### Results for crystals of two elements: density and mean nearest-neighbour distance

We calculate the density and mean nearest-neighbour distance of 13 crystals of two elements with PBEsol, using SIESTA 5.4.2, and collect the results in the table below.

<table>
<tr><th>crystal</th><th>structure</th><th>density (g/cm³)</th><th>mean nearest-neighbour distance (Å)</th></tr>
<tr><td>CrN</td><td>rock salt</td><td>6.424</td><td>2.0433</td></tr>
<tr><td>CaLi</td><td>CsCl type</td><td>1.285</td><td>3.4049</td></tr>
<tr><td>TiAl3</td><td>Cu3Au type</td><td>3.455</td><td>2.7973</td></tr>
<tr><td>CdTe</td><td>zinc blende</td><td>5.793</td><td>2.8165</td></tr>
<tr><td>Nb5Si3</td><td>P6_3/mcm</td><td>7.125</td><td>2.5976</td></tr>
<tr><td>In2Au</td><td>antifluorite</td><td>9.998</td><td>2.8443</td></tr>
<tr><td>LiIn</td><td>CsCl type</td><td>5.403</td><td>2.8967</td></tr>
<tr><td>GaP</td><td>zinc blende</td><td>4.073</td><td>2.3713</td></tr>
<tr><td>Cd2Pt</td><td>antifluorite</td><td>10.980</td><td>2.7424</td></tr>
<tr><td>MgTe</td><td>P6_3mc</td><td>3.758</td><td>2.7927</td></tr>
<tr><td>SiGe7</td><td>P-43m</td><td>4.846</td><td>2.4463</td></tr>
<tr><td>AuSn</td><td>P4/mmm</td><td>12.364</td><td>3.0198</td></tr>
<tr><td>TaGa3</td><td>Cu3Au type</td><td>10.236</td><td>2.8179</td></tr>
</table>

The density spans from 1.285 g/cm³ for CaLi to 12.364 g/cm³ for AuSn. In this table the mean nearest-neighbour distance and the density show no clear relation.